For 7 crystals of space group P6_3/mmc, the band gaps were calculated in VASP with HSEsol, and the table collects the results. All structures had first been relaxed with PBE+D3(BJ). The mean atomic mass needed no calculation beyond the formula.

```
crystal  band gap (eV)  mean atomic mass (u)
BiTe              0.00                168.29
WSe2              1.31                113.93
InTe              0.76                121.21
MoSe2             1.18                 84.63
GaSe              1.64                 74.35
WS2               1.38                 82.65
RuSe2             0.00                 86.34
```

Crystals with a higher mean atomic mass mostly had a smaller band gap. InTe and RuSe2 went against this. InTe had the higher mean atomic mass, 121.21 u against 86.34 u, but its band gap, 0.76 eV, was larger than the 0.00 eV of RuSe2.